Below are the band gap, ionisation energy and electron affinity of 7 films with (010) faces. The values come from rSCAN calculations done in VASP, not from measurement. The geometries used here come from an earlier relaxation with PBEsol.

| crystal | crystal structure | film | band gap (eV) | ionisation energy (eV) | electron affinity (eV) |
|---|---|---|---|---|---|
| TaVO5(010) | P2_1/m | 3.7 Å | 2.096 | 7.226 | 5.130 |
| ZnCd3Se4(010) | Cm | 10.5 Å | 1.937 | 6.088 | 4.152 |
| Ga2AsP(010) | Cm | 11.7 Å | 1.528 | 5.478 | 3.950 |
| BiSbSe3(010) | Cc | 7.5 Å | 1.253 | 5.361 | 4.108 |
| GeSnSb2Te3Se2(010) | Cm | 5.9 Å | 0.842 | 4.552 | 3.710 |
| CsRbCu2O4(010) | Amm2 | 12.7 Å | 0.683 | 3.909 | 3.227 |
| HgPb3Te3Se(010) | Amm2 | 6.1 Å | 0.680 | 4.683 | 4.003 |

The electron affinity and the ionisation energy broadly follow each other in this table: where one is larger, the other is mostly higher. Compare BiSbSe3(010) and Ga2AsP(010): BiSbSe3(010) has a larger electron affinity, 4.108 eV against 3.950 eV, and still its ionisation energy of 5.361 eV is lower than the 5.478 eV of Ga2AsP(010). Of all entries, TaVO5(010) has the largest electron affinity (5.130 eV), while CsRbCu2O4(010) has the smallest (3.227 eV).